# Crystals of space group P2/c: lattice parameter c, minimum optical phonon frequency and lattice parameter b

Below are lattice parameter c, minimum optical phonon frequency and lattice parameter b for 6 crystals of space group P2/c. The values were computed with SevenNet-0+D3(BJ), using SevenNet.

| crystal | c (Å) | min. optical phonon at Γ (cm⁻¹) | b (Å) |
|---|---|---|---|
| NbBiO4 | 5.4220 | 60.19 | 5.6908 |
| MgNb2O6 | 5.1124 | 60.66 | 5.8022 |
| NbTlO4 | 5.2747 | 75.42 | 5.8996 |
| LiLuF4 | 5.1946 | 96.94 | 5.1947 |
| NbInO4 | 5.1943 | 104.55 | 5.8614 |
| TaGaO4 | 4.9977 | 106.57 | 5.6014 |

Of the crystals listed, TaGaO4 has the highest minimum optical phonon frequency and NbBiO4 the lowest. As a tendency, minimum optical phonon frequency is lower in crystals whose lattice parameter c is larger. One exception: LiLuF4, with lattice parameter c 5.1946 Å, has a minimum optical phonon frequency of 96.94 cm⁻¹, while MgNb2O6, with lattice parameter c 5.1124 Å, has 60.66 cm⁻¹. So LiLuF4 has the larger lattice parameter c but its minimum optical phonon frequency is higher.